The table lists work function and mean nearest-neighbour distance for 11 films with (001) faces. All values were calculated with PBEsol in GPAW.

\begin{tabular}{lrrrr}
\hline
crystal & crystal structure & film & work function (eV) & mean nearest-neighbour distance (Å) \\
\hline
Ti2N(001) & I4\_1/amd & 6.6 Å & 3.604 & 2.037 \\
Hf2TaC3(001) & I4/mmm & 6.8 Å & 3.445 & 2.219 \\
NiCu6(001) & – & 8 Å, Cu at the surface & 4.653 & 2.469 \\
PtAs2(001) & C2/m & 5.5 Å & 4.612 & 2.476 \\
ZnCu2(001) & Cmcm & 5.5 Å & 4.503 & 2.517 \\
GaRu2Bi(001) & P2\_1 & 5.1 Å & 4.084 & 2.539 \\
Mn2AlInGe2(001) & – & 12 Å, In at the surface & 4.631 & 2.559 \\
Ti2WSi6(001) & C222 & 6.5 Å & 3.799 & 2.561 \\
CdSe(001) & rock salt & 8.5 Å & 5.036 & 2.764 \\
Ta(001) & bcc & 16.4 Å & 3.919 & 2.800 \\
In3Sn2(001) & – & 11 Å, Sn at the surface & 4.166 & 3.247 \\
\hline
\end{tabular}

The work function does not follow the mean nearest-neighbour distance in any clear way in these data.